Here 11 chlorine-doped crystals that contain sulfur are set out with their maximum gap near the Fermi level and substitution energy. None of these figures is measured: each was computed with r2SCAN in the unnamed plane-wave code.

| crystal | crystal structure | defect | max. gap near the Fermi level (eV) | substitution energy (eV) |
|---|---|---|---|---|
| Cd8Se3S5 | P3m1 | Cl-doped, cell of 48 atoms | 1.0 | 0.572 |
| CdAg2SiS4 | Pmn2_1 | Cl-doped, cell of 32 atoms | 1.4 | 1.288 |
| Cd3Se2S | Cm | Cl-doped, cell of 36 atoms | 1.1 | 0.692 |
| ZnGa2S4 | I-4 | Cl-doped, cell of 35 atoms | 1.9 | 1.310 |
| Pb3TeS2 | P-3m1 | Cl-doped, cell of 24 atoms | 0.3 | −0.547 |
| ZnAg2SiS4 | Pc | Cl-doped, cell of 32 atoms | 1.8 | 1.697 |
| Zn2CdS3 | I-4m2 | Cl-doped, cell of 30 atoms | 2.0 | 1.411 |
| HfTiSe2S2 | – | Cl-doped, sheet, cell of 36 atoms | 0.5 | −0.547 |
| Mg2ZnCd2S5 | Imm2 | Cl-doped, cell of 30 atoms | 2.3 | 1.323 |
| GeSnSeS3 | C2/m | Cl-doped, cell of 24 atoms | 0.4 | −0.865 |
| Zr3Hf2S10 | – | Cl-doped, sheet, cell of 30 atoms | 1.6 | −0.194 |

- As a general tendency, where the maximum gap near the Fermi level is larger, the substitution energy is higher too.
- Compare Cl-doped Mg2ZnCd2S5 with Cl-doped ZnAg2SiS4: Cl-doped Mg2ZnCd2S5 has the larger maximum gap near the Fermi level, 2.3 eV as against 1.8 eV, and yet its substitution energy (1.323 eV) is lower than that of Cl-doped ZnAg2SiS4 (1.697 eV).
- No crystal in the table exceeds the substitution energy of Cl-doped ZnAg2SiS4, which is 1.697 eV, and none falls below that of Cl-doped GeSnSeS3, which is −0.865 eV.
- Of the crystals listed, 4 contain zinc. Their mean substitution energy is 1.435 eV, against 0.057 eV for the others.

The defects are neutral, and their energies are for atoms exchanged with the pure elements.